This table holds calculated values of the maximum zone-centre phonon frequency without LO shift, minimum optical phonon frequency, transverse speed of sound and elastic constant C33 for 7 crystals of space group P4/mmm. All calculations used PET-MAD-S 1.6 and were run in UPET.

| crystal | max. phonon at Γ, no LO shift (cm⁻¹) | min. optical phonon at Γ (cm⁻¹) | transverse speed of sound (km/s) | C33 (GPa) |
|---|---|---|---|---|
| InH2F | 1668.8 | 80.0 | 2.694 | 256.3 |
| Sc5InN6 | 630.0 | 108.6 | 5.408 | 361.4 |
| Y2Sc5InN8 | 625.4 | 121.4 | 5.059 | 356.9 |
| HfNbGe2 | 253.7 | -53.1 | 2.429 | 351.3 |
| TiAgRu2 | 244.8 | 114.3 | 2.339 | 177.6 |
| NbCu2Pt | 212.2 | 65.7 | 1.639 | 171.3 |
| Pt5Rh | 204.3 | 41.6 | 1.555 | 275.0 |

In most cases, the crystal with the higher transverse speed of sound also has the higher maximum zone-centre phonon frequency without LO shift. Compare Sc5InN6 and InH2F: Sc5InN6 has a higher transverse speed of sound, 5.408 km/s against 2.694 km/s, and still its maximum zone-centre phonon frequency without LO shift of 630.0 cm⁻¹ is lower than the 1668.8 cm⁻¹ of InH2F. Averaged over the 3 crystals that contain indium, the transverse speed of sound is 4.387 km/s. For the rest it is 1.990 km/s. Of all entries, Sc5InN6 has the highest transverse speed of sound (5.408 km/s), while Pt5Rh has the lowest (1.555 km/s). Newcomers sometimes read a negative entry in the phonon frequency table as an error. It is not. A negative value stands for an imaginary frequency, and that tells us the structure is not stable as given.